Outward shift of the neighbours, maximum shift of a host atom, gap between filled and empty levels and defect formation energy of point defects in crystals that contain tungsten

The following table covers 6 point defects in crystals that contain tungsten. Their outward shift of the neighbours, maximum shift of a host atom, gap between filled and empty levels and defect formation energy are not measured values but results of PBE calculations that I carried out with CP2K.

| crystal | crystal structure | defect | mean outward shift of neighbours (Å) | max. shift of a host atom (Å) | gap between filled and empty levels (eV) | defect formation energy (eV) |
|---|---|---|---|---|---|---|
| W2MoSi6 | C222 | W vacancy, cell of 35 atoms | -0.086 | 0.13 | 0.0 | 2.12 |
| WS2 | – | S-on-W antisite, sheet, cell of 36 atoms | 0.068 | 0.11 | 0.5 | 7.48 |
| Cd2WMoO8 | P2 | O vacancy (site 4 of 4), cell of 23 atoms | 0.391 | 0.82 | 0.9 | 4.02 |
| W3TeS5 | – | W vacancy (next to 5 S and 1 Te), sheet, cell of 26 atoms | -0.015 | 0.49 | 0.1 | 5.60 |
| WMoPb2O8 | I-4 | Pb vacancy (site 2 of 2), cell of 23 atoms | 0.249 | 0.79 | 0.5 | 5.43 |
| W2MoS6 | – | Mo vacancy, sheet, cell of 35 atoms | 0.056 | 0.07 | 0.2 | 6.71 |

A larger outward shift of the neighbours usually goes together with a larger gap between filled and empty levels in this table. I treat the defects as neutral and give their energies for exchange of atoms with the pure elements.